## Calculated refractive index and static permittivity of crystals of space group P31m that contain carbon

We computed the refractive index and static permittivity of 6 crystals of space group P31m that contain carbon at the PBEsol level in Quantum ESPRESSO, and the table gathers the values. The mean atomic mass in the table is not a calculated quantity. It follows directly from the chemical formula.

```
crystal       long-wavelength refractive index  mean atomic mass (u)  static relative permittivity
Ge5SnC6                                   2.87                 46.16                         11.47
Zn3SiGe2C3S3                              2.86                 41.81                         11.36
SiGe5C6                                   2.81                 38.61                         10.97
Si5GeC6                                   2.70                 23.76                         10.69
AlIn2Si3C3N3                              2.60                 34.91                         10.93
Al2InSi3C3N3                              2.51                 27.59                         10.50
```

At the top end of the refractive index values sits Ge5SnC6 with 2.87. At the bottom end is Al2InSi3C3N3 with 2.51. Crystals with a higher refractive index tend to have a higher static permittivity as well, though not necessarily without exceptions. One exception is given by Si5GeC6 and AlIn2Si3C3N3: the refractive index is higher for Si5GeC6 (2.70) than for AlIn2Si3C3N3 (2.60), while the static permittivity is lower for Si5GeC6 (10.69) than for AlIn2Si3C3N3 (10.93). The calculations do not establish that every crystal in this set can be made. Some exist only on paper.